For 7 crystals of space group Pmm2 that contain nitrogen, I calculated the formation energy, density and lattice parameter a with SevenNet-0+D3(BJ) as implemented in SevenNet 0.13.0. The results are collected in the following table. I derived the mean atomic mass from the chemical formula, not from the calculations.

```
crystal	formation energy (eV/atom)	density (g/cm³)	mean atomic mass (u)	a (Å)
Ti2BrN2F	-1.89	4.210	37.1	3.1887
TiSnN2Cl2	-0.99	4.077	44.2	3.4028
Ti2IBrN2	-1.48	4.808	55.1	3.4216
Ti2BrN2Cl	-1.63	3.878	39.9	3.3083
AlB3N4	-0.94	2.325	14.4	2.6433
ZrTiN2Cl2	-1.73	3.622	39.7	3.4153
HfTiN2Cl2	-1.82	5.047	54.2	3.3890
```

In general, the lattice parameter a is larger where the mean atomic mass is higher, though not in every case. The tendency does not hold for HfTiN2Cl2 and ZrTiN2Cl2. The mean atomic mass of HfTiN2Cl2 is higher (54.2 u, against 39.7 u for ZrTiN2Cl2). Its lattice parameter a is smaller (3.3890 Å, against 3.4153 Å). The lattice parameter a ranges from 2.6433 Å for AlB3N4 to 3.4216 Å for Ti2IBrN2. I find a mean lattice parameter a of 3.3788 Å for the 4 crystals that contain chlorine, and 3.0845 Å for the rest.